For 14 crystals that contain carbon, we calculated the formation energy and mean nearest-neighbour distance with rev-vdW-DF2, running VASP. Here is what came out. The mean atomic mass needs no calculation, since the formula fixes it.

```
crystal        structure  mean atomic mass (u)  formation energy (eV/atom)  mean nearest-neighbour distance (Å)
Hf2Te2C           I4/mmm                 124.8                     -0.5141                                2.520
GePb3C2             Imm2                 119.7                      1.1397                                2.401
Hf4Ge3Pb4C5         P3m1                 113.8                      0.6305                                2.364
In4GeC2              R3m                  79.4                      0.8041                                2.439
GeSn5C4             P3m1                  71.4                      0.7591                                2.251
AgAu3C8             Amm2                  66.2                      2.2300                                1.937
SiAs2Se5C           P3m1                  65.0                      0.3961                                2.538
Si3GePb2C4           R3m                  61.9                      0.4557                                2.050
Ge2C              I4/mmm                  52.4                      1.3076                                2.415
Zr4CN3             Pm-3m                  52.4                     -1.7513                                2.304
NbSi3SnC3           P3m1                  41.5                      0.0749                                2.027
WSiC2O8               P3                  30.3                     -1.3841                                1.471
Si7GeC6              R3m                  24.4                     -0.1044                                1.930
CO           zinc blende                  14.0                      2.1276                                1.882
```

Where the mean nearest-neighbour distance is larger, the mean atomic mass is usually higher too. The trend does not hold for SiAs2Se5C compared with GePb3C2. With 2.538 Å against 2.401 Å, SiAs2Se5C has the larger mean nearest-neighbour distance, but its mean atomic mass of 65.0 u is lower than that of GePb3C2, which is 119.7 u. At the top end of the mean nearest-neighbour distance column is SiAs2Se5C (2.538 Å), and at the bottom end is WSiC2O8 (1.471 Å).